Calculated band gap, electron affinity and ionisation energy of films with (100) faces

The table lists the band gap, electron affinity and ionisation energy of 15 films with (100) faces, calculated with LDA in GPAW. Before these calculations, all structures had been relaxed with PBE.

```
crystal           crystal structure                    film  band gap (eV)  electron affinity (eV)  ionisation energy (eV)
Te5Se(100)                       C2                   5.8 Å            0.2                    5.47                     5.7
Al2GaAs2P(100)                 Imm2                   8.0 Å            1.2                    4.26                     5.5
CO2(100)                   P4_12_12                   8.2 Å            4.9                    4.28                     9.2
BeO(100)                   P4_2/mnm                   9.3 Å            6.5                    0.41                     7.0
Al2GaP3(100)                  I-4m2                   7.8 Å            1.3                    4.52                     5.8
VAlO4(100)                    I-4m2                   3.7 Å            2.7                    5.38                     8.1
Al2Ga3As3P2(100)               Imm2                   6.0 Å            0.4                    5.04                     5.4
LiP5(100)                    Pna2_1                  10.5 Å            0.6                    4.16                     4.8
Al2O3(100)                     C2/m                   5.8 Å            4.1                    3.17                     7.3
Cd2HgTe3(100)                 I-4m2                   9.4 Å            1.0                    4.40                     5.4
Ga2InAsP2(100)                    –  8 Å, As at the surface            1.2                    4.06                     5.3
GaIn2AsP2(100)                 Imm2                   4.2 Å            1.8                    3.70                     5.5
HfO2(100)                  P4_2/nmc                  10.8 Å            3.7                    2.48                     6.2
Ga2SbP(100)                  Pmn2_1                   8.3 Å            1.2                    3.96                     5.2
KAlF4(100)                    I-4m2                   7.3 Å            6.2                    3.19                     9.4
```

Crystals with a higher ionisation energy mostly have a larger band gap as well. Te5Se(100) and Ga2InAsP2(100) go against this tendency. The ionisation energy of Te5Se(100) is higher (5.7 eV against 5.3 eV), yet its band gap is smaller: 0.2 eV against 1.2 eV. The 7 crystals that contain phosphorus have a mean ionisation energy of 5.4 eV, the others one of 7.3 eV. The highest ionisation energy in the table belongs to KAlF4(100), at 9.4 eV, and the lowest to LiP5(100), at 4.8 eV.